# Calculated phonon-limited resistivity at 300 K and formation energy of crystals of two elements

For 13 crystals of two elements we ran PBEsol calculations in the unnamed plane-wave code. The table shows the resulting phonon-limited resistivity at 300 K and formation energy. We list the mean atomic mass for reference. It is obtained from the formula alone.

```
crystal,structure,resistivity from phonons at 300 K (μΩ cm),mean atomic mass (u),formation energy (eV/atom)
SnB3,R-3m,13.77,37.8,0.5293
Al7Pt,Fm-3m,10.68,48.0,-0.2452
NiCu3,P-6m2,3.21,62.3,0.0138
Cu5Ag,P4/mmm,2.17,70.9,0.0543
Cu3Ag,Cmmm,2.25,74.6,0.1012
TaNi3,I4/mmm,9.40,89.3,-0.3866
Nb7W,I4/mmm,15.75,104.3,-0.0161
LaIn2,Imma,80.74,122.8,-0.5572
Rh2W,Cmcm,22.14,129.9,-0.2395
LaI,NiAs type,26.08,132.9,-1.3267
TiPt3,Cu3Au type,13.63,158.3,-0.8853
PtTe,NiAs type,24.07,161.3,-0.2057
Ta3In,P4/mmm,26.51,164.4,0.0280
```

Among these crystals, LaIn2 has the highest phonon-limited resistivity at 300 K (80.74 μΩ cm) and Cu5Ag the lowest (2.17 μΩ cm). If you compare pairs of crystals, the one with the higher phonon-limited resistivity at 300 K mostly also has the higher mean atomic mass.

The tendency does not hold for SnB3 and Cu3Ag. The phonon-limited resistivity at 300 K of SnB3 is 13.77 μΩ cm and that of Cu3Ag is 2.25 μΩ cm, but the mean atomic mass of SnB3 (37.8 u) is lower than that of Cu3Ag (74.6 u). The phonon-limited resistivity at 300 K of SnB3 (13.77 μΩ cm) is very close to that of TiPt3 (13.63 μΩ cm). Their mean atomic mass, 37.8 u and 158.3 u, is clearly different. Averaged over the 3 crystals that contain copper, the phonon-limited resistivity at 300 K is 2.54 μΩ cm, compared with 24.28 μΩ cm for the rest.